Volume per atom and formation energy of crystals of space group Pmm2 that contain sulfur

For 11 crystals of space group Pmm2 that contain sulfur, the table gives the volume per atom and formation energy, as calculated with LDA in VASP 6.6.1. No calculation is needed for the mean atomic mass, which follows from the formula.

```
crystal       volume per atom (Å³)  formation energy (eV/atom)  mean atomic mass (u)
CsTiSeS                     31.199                       -1.06                  73.0
Mg2Hg2Te2SeS                28.726                       -0.61                 102.0
NaTiSeS                     24.668                       -1.04                  45.5
RbTiSeS                     29.710                       -1.06                  61.1
Zn2Hg2Te2SeS                26.531                       -0.34                 112.3
NbReWSnS8                   18.415                       -0.64                  69.8
Cd2Hg2Te2SeS                29.582                       -0.30                 124.0
KTiSeS                      28.233                       -1.08                  49.5
TaNbW2S8                    17.799                       -1.10                  74.8
Cd4Se3S                     26.468                       -0.57                  89.8
Mg2Cd2SeS3                  23.774                       -1.04                  56.1
```

Range of the volume per atom: from 17.799 Å³ for TaNbW2S8 to 31.199 Å³ for CsTiSeS. There is no clear relation between the mean atomic mass and the volume per atom of these crystals.